## Nickel vacancies compared by outward shift of the neighbours and maximum shift of a host atom

Calculations with PET-OMat-S in UPET give the outward shift of the neighbours and maximum shift of a host atom of the 9 nickel vacancies collected in the table.

```
crystal     crystal structure                                                defect  mean outward shift of neighbours (Å)  max. shift of a host atom (Å)
NiRuGe4                  R-3m                          Ni vacancy, cell of 23 atoms                                 −0.01                           0.30
Ni2SbAs                 P-6m2                          Ni vacancy, cell of 31 atoms                                 −0.03                           0.19
Hf2NiPtGe2              P-4m2                          Ni vacancy, cell of 23 atoms                                 −0.07                           0.18
NiF2                 P4_2/mnm                          Ni vacancy, cell of 23 atoms                                  0.14                           0.17
MnNi6O8                  R-3m            Ni vacancy (site 2 of 2), cell of 29 atoms                                  0.12                           0.15
FeNi                     Fmmm  Ni vacancy (next to 7 Fe and 5 Ni), cell of 31 atoms                                 −0.03                           0.09
NiAsSe                  P2_13                          Ni vacancy, cell of 23 atoms                                 −0.01                           0.06
FeCo2Ni                  P3m1                          Ni vacancy, cell of 35 atoms                                 −0.02                           0.04
Co2NiS4                spinel                          Ni vacancy, cell of 27 atoms                                  0.04                           0.04
```

In this table, outward shift of the neighbours and maximum shift of a host atom show no clear relation to each other.